We calculate the density and volume per atom of 13 crystals of four elements with PBEsol in the unnamed plane-wave code and collect the values in the table below. The mean atomic mass is not a result of the calculations but follows from the formula.

\begin{tabular}{lrrr}
\hline
crystal & density (g/cm³) & mean atomic mass (u) & volume per atom (Å³) \\
\hline
KCSN (Pbcm) & 1.966 & 24.29 & 20.5 \\
SrMoTeO6 (P312) & 5.117 & 45.24 & 14.7 \\
La2YScO6 (P2\_1/c) & 6.020 & 50.77 & 14.0 \\
Cu3PSe2S2 (C2) & 5.032 & 55.46 & 18.3 \\
Zr2Nb3Si2N3 (Cm) & 6.873 & 55.94 & 13.5 \\
CeGdCuO4 (Cmcm) & 7.966 & 60.70 & 12.7 \\
Ba2LaRuO6 (R-3) & 6.620 & 61.06 & 15.3 \\
Li4In2CoAu (R3m) & 6.907 & 64.16 & 15.4 \\
Mg2Zn2CdSe5 (Imm2) & 4.572 & 68.66 & 24.9 \\
Zr2TaCo2Si3 (Cmc2\_1) & 8.067 & 70.69 & 14.6 \\
HfTa2Nb2C5 (P-1) & 11.662 & 78.63 & 11.2 \\
SiGe4Sn4C (Imm2) & 5.614 & 80.55 & 23.8 \\
In2CuAgSe4 (I-4) & 5.808 & 89.62 & 25.6 \\
\hline
\end{tabular}

Of all entries, In2CuAgSe4 reaches the largest volume per atom (25.6 Å³), while HfTa2Nb2C5 stays at the smallest (11.2 Å³). A higher density tends to go with a smaller volume per atom. Li4In2CoAu and La2YScO6 go against this tendency: Li4In2CoAu has the higher density (6.907 g/cm³ against 6.020 g/cm³), yet its volume per atom is larger (15.4 Å³ against 14.0 Å³). Why is Li4In2CoAu denser despite its larger volume per atom? Its atoms weigh 64.16 u on average, while those of La2YScO6 weigh 50.77 u, and this higher mass outweighs the larger volume. Of the crystals, 3 contain selenium. Their mean volume per atom is 22.9 Å³, compared with 15.6 Å³ for the rest.